# Calculated density and volume per atom of crystals of space group P-3m1 that contain ruthenium

The table lists the density and volume per atom of 15 crystals of space group P-3m1 that contain ruthenium. We calculate all values with PBE in GPAW 26.7.0.

```
crystal	density (g/cm³)	volume per atom (Å³)
Al6Cu2Ru	4.348	16.55
Al6Ni2Ru	4.416	15.89
Ni2RuSi6	5.080	14.05
NiRu2Si6	5.406	14.65
Al3NiRu2	7.230	13.08
MnCo2RuSi2	7.728	11.82
ZrRu2N3	8.345	11.12
Ru2Ge3	8.691	16.05
MnCo2RuGe2	9.145	12.69
MnCo2RuSn2	9.585	14.76
ZrHfRuN3	10.217	11.18
NiRuBi2	11.707	20.49
RhRu5	12.207	13.79
IrRu4	14.284	13.87
RuRe	16.639	14.34
```

In this set, the density does not follow the volume per atom in any evident way. The density follows from the mean atomic mass over the volume per atom. For masses in u and volumes in Å³, the factor 1.6605 converts this ratio to g/cm³. With 20.49 Å³, NiRuBi2 reaches the largest volume per atom of the set. ZrRu2N3 marks the other end with 11.12 Å³.